### Computed volume per atom and shear modulus for crystals of three elements

So we have 16 crystals of three elements. For each, the table shows the volume per atom and shear modulus, calculated with LDA. The code was VASP 6.6.1.

```json
[
  {"crystal": "LiAgS", "structure": "Cmcm", "volume per atom (Å³)": 17.07, "shear modulus (GPa)": 9.6},
  {"crystal": "ZrSeS", "structure": "P3m1", "volume per atom (Å³)": 22.38, "shear modulus (GPa)": 27.4},
  {"crystal": "Zn2SeS", "structure": "R3m", "volume per atom (Å³)": 20.15, "shear modulus (GPa)": 33.8},
  {"crystal": "SrAgAs", "structure": "P6_3/mmc", "volume per atom (Å³)": 23.29, "shear modulus (GPa)": 38.2},
  {"crystal": "LaScO3", "structure": "P-6m2", "volume per atom (Å³)": 17.87, "shear modulus (GPa)": 40.1},
  {"crystal": "Al5AsP4", "structure": "R3m", "volume per atom (Å³)": 20.60, "shear modulus (GPa)": 45.7},
  {"crystal": "CuScO2", "structure": "P6_3/mmc", "volume per atom (Å³)": 12.23, "shear modulus (GPa)": 47.6},
  {"crystal": "Ga3AsP2", "structure": "P3m1", "volume per atom (Å³)": 20.42, "shear modulus (GPa)": 52.3},
  {"crystal": "TaAl2Ni", "structure": "I-4m2", "volume per atom (Å³)": 14.07, "shear modulus (GPa)": 53.1},
  {"crystal": "B3P2N", "structure": "Cmcm", "volume per atom (Å³)": 12.84, "shear modulus (GPa)": 60.3},
  {"crystal": "MgGeN2", "structure": "R3m", "volume per atom (Å³)": 11.67, "shear modulus (GPa)": 74.1},
  {"crystal": "Mg4HgO5", "structure": "Immm", "volume per atom (Å³)": 10.18, "shear modulus (GPa)": 78.9},
  {"crystal": "AlCuIr2", "structure": "P4/mmm", "volume per atom (Å³)": 12.84, "shear modulus (GPa)": 111.3},
  {"crystal": "ScInN2", "structure": "C2/m", "volume per atom (Å³)": 11.60, "shear modulus (GPa)": 119.7},
  {"crystal": "YScN2", "structure": "Pmmn", "volume per atom (Å³)": 12.48, "shear modulus (GPa)": 145.5},
  {"crystal": "AlBN2", "structure": "R3m", "volume per atom (Å³)": 8.01, "shear modulus (GPa)": 148.3}
]
```

Which crystal has the highest shear modulus? That's AlBN2, at 148.3 GPa. The lowest belongs to LiAgS, at 9.6 GPa. Now compare the shear modulus with the volume per atom. A higher shear modulus mostly comes with a smaller volume per atom. The trend isn't perfect. Compare Al5AsP4 with LiAgS. Shear modulus: 45.7 GPa and 9.6 GPa. Volume per atom: 20.60 Å³ and 17.07 Å³. So Al5AsP4 has the higher shear modulus, but its volume per atom is larger. Here's a pair worth a look. Shear modulus: 52.3 GPa for Ga3AsP2, 53.1 GPa for TaAl2Ni. Close. Volume per atom: 20.42 Å³ and 14.07 Å³. Not close.